In this exercise we look at 7 crystals of space group P-42m that contain tellurium. Their lattice parameter c and mean nearest-neighbour distance were calculated with PET-OMat-S, using UPET, and are listed in the table. Mean atomic masses come straight from the formula, not from the calculations.

```
crystal      c (Å)  mean nearest-neighbour distance (Å)  mean atomic mass (u)
Mg4Te2SeS   6.1585                               2.5997                 57.93
Ga2NiTe4    6.1326                               2.5560                101.22
Hg4Te2SeS   6.4039                               2.7128                146.07
Ga2FeTe4    6.0616                               2.6294                100.81
Zn4Te2SeS   5.8826                               2.4902                 78.47
Ga2CoTe4    6.0581                               2.6141                101.25
Zn2CdHgTe4  6.4578                               2.7393                119.27
```

- Of all the crystals listed, Zn2CdHgTe4 has the largest lattice parameter c (6.4578 Å) and Zn4Te2SeS the smallest (5.8826 Å).
- A larger lattice parameter c mostly goes with a larger mean nearest-neighbour distance in this table.
- Compare Mg4Te2SeS with Ga2FeTe4. The lattice parameter c of Mg4Te2SeS is larger (6.1585 Å against 6.0616 Å), while its mean nearest-neighbour distance is smaller (2.5997 Å against 2.6294 Å).